Films that contain aluminium: band gap, ionisation energy and electron affinity

Listed are 8 films that contain aluminium together with their band gap, ionisation energy and electron affinity. The numbers come from calculations with LDA, run in CP2K. Be aware that the structures were not relaxed with the same method. The relaxation was done earlier with PBEsol.

```
crystal          crystal structure   film  band gap (eV)  ionisation energy (eV)  electron affinity (eV)
YAlO3(11-20)                  R-3c  5.3 Å          3.964                    6.70                   2.736
ScAlN2(11-20)                 P3m1  5.0 Å          1.756                    4.56                   2.807
AlHO2(010)                    Pnma  7.1 Å          3.875                    6.79                   2.914
KAlTe2(101)                 I4/mcm  8.0 Å          1.882                    4.91                   3.028
Al4InAs2P3(100)               Imm2  4.0 Å          1.776                    5.69                   3.912
Ga3AlN4(11-20)                P3m1  7.9 Å          1.904                    6.08                   4.175
AlGaPN(11-20)                 P3m1  7.0 Å          1.214                    5.41                   4.193
Al2Ga2SiO8(001)               C2/m  7.4 Å          1.558                    7.01                   5.452
```

The electron affinity mostly runs against the band gap. Crystals whose band gap is larger generally show a smaller electron affinity. A case that breaks the pattern is Ga3AlN4(11-20). Its band gap of 1.904 eV is larger than the 1.756 eV of ScAlN2(11-20), and yet its electron affinity, at 4.175 eV, is larger than the 2.807 eV of ScAlN2(11-20). Of all entries, Al2Ga2SiO8(001) has the largest electron affinity (5.452 eV) and YAlO3(11-20) has the smallest electron affinity (2.736 eV).